The table lists the densities of states near the Fermi level of 14 crystals that contain antimony, calculated with WC in Quantum ESPRESSO. All structures used here had first been relaxed with PBEsol. The column of mean atomic mass follows from the chemical formula and was not calculated.

```
crystal,DOS within 0.2 eV of the Fermi level (states/eV per atom),mean atomic mass (u)
Hg4Sb (R-3m),0.37,185
LaReBiSb (I4/mmm),0.77,164
CuIrSbAs (P3m1),0.63,113
Zn2Hg2Sb2BrCl (P3m1),0.19,111
TlSbPBr (R3m),0.13,109
In3Sb2P (P3m1),0.06,103
InBSb2 (P3m1),0.26,92
In2SbN (R3m),0.36,91
CrSb (NiAs type),0.56,87
Ga3Sb2P (P3m1),0.05,81
CoCuSbAs (P3m1),0.66,80
Al2InSbP2 (P3m1),0.16,59
NaTi2SbC (P4/mmm),0.82,50
LaTi2SbO6 (Cm),0.13,45
```

- The density of states near the Fermi level ranges from 0.05 states/eV per atom for Ga3Sb2P to 0.82 states/eV per atom for NaTi2SbC.
- The table shows no clear relation between density of states near the Fermi level and mean atomic mass.
- Averaged over the 4 crystals that contain phosphorus, the density of states near the Fermi level is 0.10 states/eV per atom. Over the remaining crystals it is 0.47 states/eV per atom.